Collected below are 7 crystals of space group P4/mmm and their formation energy, net spin moment per atom and degree of spin polarisation near the Fermi level, each value the result of a vdW-DF-C09 calculation in SIESTA.

| crystal | formation energy (eV/atom) | net moment per atom (μB) | degree of spin polarisation (%) |
|---|---|---|---|
| CoCu3 | 0.1840 | 0.3 | 62.87 |
| SrFeCO2 | -1.1154 | 0.3 | 4.33 |
| BaFeCO2 | -1.0663 | 0.3 | 3.75 |
| FePbCO2 | -0.2457 | 0.3 | 35.82 |
| CoPt | -0.0654 | 1.1 | 62.38 |
| ZnNiPt2 | -0.3222 | 0.1 | 0.56 |
| CaFeCO2 | -1.0595 | 0.3 | 8.26 |

Where the formation energy is higher, the degree of spin polarisation near the Fermi level is mostly higher too. Not every pair fits. With a formation energy of -0.3222 eV/atom, ZnNiPt2 is ahead of SrFeCO2 at -1.1154 eV/atom, but its degree of spin polarisation near the Fermi level of 0.56 % is lower than the 4.33 % of SrFeCO2.